Band gap and shortest interatomic distance of crystals of two elements, calculated values

For 11 crystals of two elements, the band gap and shortest interatomic distance listed here were obtained from calculations with r2SCAN, carried out in the unnamed plane-wave code.

| crystal | structure | band gap (eV) | shortest distance (Å) |
|---|---|---|---|
| AgI | wurtzite | 1.9 | 2.848 |
| HgTe | zinc blende | 0.0 | 2.846 |
| PbTe | rock salt | 1.1 | 3.267 |
| TaGe2 | fluorite | 0.0 | 2.699 |
| Al2Cu | Fm-3m | 0.0 | 2.483 |
| FeCo | CsCl type | 0.0 | 2.458 |
| HfO2 | Pca2_1 | 5.0 | 2.031 |
| InP | zinc blende | 1.0 | 2.558 |
| IrO2 | rutile | 0.0 | 1.958 |
| VSb | zinc blende | 0.0 | 2.688 |
| BiF3 | ReO3 type | 3.5 | 2.263 |

The largest shortest interatomic distance in the table belongs to PbTe (3.267 Å). The smallest is that of IrO2 (1.958 Å). Comparison of the shortest interatomic distance with the band gap reveals no consistent tendency in either direction.